We calculate the mean nearest-neighbour distance, net spin moment per atom and density of 13 crystals that contain vanadium with LDA, running the unnamed code, and collect the results in this table. The volumes here come from LDA, which usually makes them slightly smaller than measured. The densities are therefore slightly too high.

| crystal | structure | mean nearest-neighbour distance (Å) | net moment per atom (μB) | density (g/cm³) |
|---|---|---|---|---|
| VTl4SnF12 | P-3m1 | 2.098 | 0.056 | 7.50 |
| TiVPb2S6 | Pmm2 | 2.341 | 0.090 | 5.53 |
| TiNbVWO8 | Cm | 1.871 | 0.123 | 5.84 |
| TaNbVWO8 | Pm | 1.943 | 0.124 | 8.17 |
| TiVO4 | Cmmm | 1.902 | 0.163 | 4.63 |
| ZrTiV2O8 | Imm2 | 1.883 | 0.167 | 4.96 |
| HfVO4 | P-4m2 | 1.965 | 0.167 | 8.37 |
| HfTiV2O8 | Imm2 | 1.880 | 0.167 | 6.16 |
| SrVNiAs2 | I-4m2 | 2.536 | 0.187 | 6.31 |
| RbVFeO6 | Imma | 1.922 | 0.234 | 4.34 |
| V4FeCuO12 | P-1 | 1.720 | 0.278 | 3.99 |
| V4Co7Ge6 | Im-3m | 2.380 | 0.288 | 8.62 |
| VPt3 | Cu3Au type | 2.717 | 0.309 | 18.62 |

As a rule, though not without exceptions, the mean nearest-neighbour distance is larger where the density is higher. Compare TiNbVWO8 with RbVFeO6: TiNbVWO8 has a higher density (5.84 g/cm³ against 4.34 g/cm³), and still its mean nearest-neighbour distance is smaller (1.871 Å against 1.922 Å). The tendency likewise fails for TaNbVWO8 and TiVPb2S6. With 8.17 g/cm³, the density of TaNbVWO8 is higher than the 5.53 g/cm³ of TiVPb2S6, while the mean nearest-neighbour distance of TaNbVWO8 is smaller, at 1.943 Å against 2.341 Å. Averaged over the 8 crystals that contain oxygen, the density comes to 5.81 g/cm³. The other crystals give a mean of 9.32 g/cm³. V4FeCuO12 shows the lowest density (3.99 g/cm³), while VPt3 shows the highest (18.62 g/cm³).